Table of change in volume per atom and distance to the site's neighbours for point defects in crystals that contain arsenic

The table lists the change in volume per atom and distance to the site's neighbours of 12 point defects in crystals that contain arsenic, calculated with PBEsol in the unnamed plane-wave code.

\begin{tabular}{lrrrr}
\hline
crystal & crystal structure & defect & change in volume (\%) & mean distance to neighbours (Å) \\
\hline
SrCd2AsP & P4mm & Au-doped, cell of 30 atoms & -0.758 & 3.07 \\
CdSnAs2 & P-4m2 & Si-doped, cell of 32 atoms & -0.546 & 2.55 \\
Al4Ga3As4N3 & Imm2 & 25\% Si & -0.486 & 2.45 \\
Al2Ga2InAs5 & R3m & S-doped, cell of 40 atoms & -0.163 & 2.48 \\
Ga3Sb2As & Cmc2\_1 & 4.17\% Si & 0.289 & 2.56 \\
Al4As3P & Amm2 & Hg-doped, cell of 64 atoms & 0.539 & 2.57 \\
Ga7Sb4As3 & Cm & 3.57\% Ge & 0.556 & 2.57 \\
Ca3As2P & P-62m & La-doped, cell of 36 atoms & 0.748 & 2.97 \\
NbAsP & C2/m & Se-doped, cell of 36 atoms & 0.824 & 2.40 \\
In2AsN & P3m1 & O-doped, cell of 36 atoms & 0.901 & 2.35 \\
In3AsP2 & P3m1 & 12.5\% Ge & 0.925 & 2.59 \\
GaIn3BiAs3 & Amm2 & Se-doped, cell of 32 atoms & 1.219 & 2.76 \\
\hline
\end{tabular}

The change in volume per atom does not follow the distance to the site's neighbours in any consistent way here. Au-doped SrCd2AsP has the largest distance to the site's neighbours in the table, 3.07 Å. The smallest is that of O-doped In2AsN, 2.35 Å.